Below are the volume per atom and density for 9 crystals of space group R-3, calculated with PBEsol as implemented in VASP 6.6.1. The mean atomic mass in the table is not a calculated result but follows directly from the formula.

| crystal | volume per atom (Å³) | mean atomic mass (u) | density (g/cm³) |
|---|---|---|---|
| Ir3RuSe8 | 17.88 | 109 | 10.13 |
| Cu2PtWO6 | 10.53 | 60 | 9.50 |
| InBiO3 | 14.38 | 74 | 8.58 |
| Ba2InSbO6 | 14.26 | 61 | 7.07 |
| La2TiSnO6 | 14.19 | 54 | 6.32 |
| CaSnO3 | 13.38 | 41 | 5.13 |
| LiTaF6 | 14.70 | 38 | 4.26 |
| MnNiC2O6 | 9.35 | 23 | 4.15 |
| Al10CuMo | 15.35 | 36 | 3.87 |

The density is highest for Ir3RuSe8, at 10.13 g/cm³, and lowest for Al10CuMo, at 3.87 g/cm³. Crystals with a higher mean atomic mass tend to have a higher density as well, though the trend is not strict. This does not hold for InBiO3 and Cu2PtWO6: the mean atomic mass of InBiO3 is higher (74 u compared with 60 u), but its density is lower, 8.58 g/cm³ against 9.50 g/cm³. Compared with Cu2PtWO6, the crystal InBiO3 has heavier atoms, yet it is less dense. This comes down to volume: InBiO3 has 14.38 Å³ per atom and Cu2PtWO6 has 10.53 Å³, and because density is mean atomic mass divided by volume per atom, the larger volume more than makes up for the heavier atoms.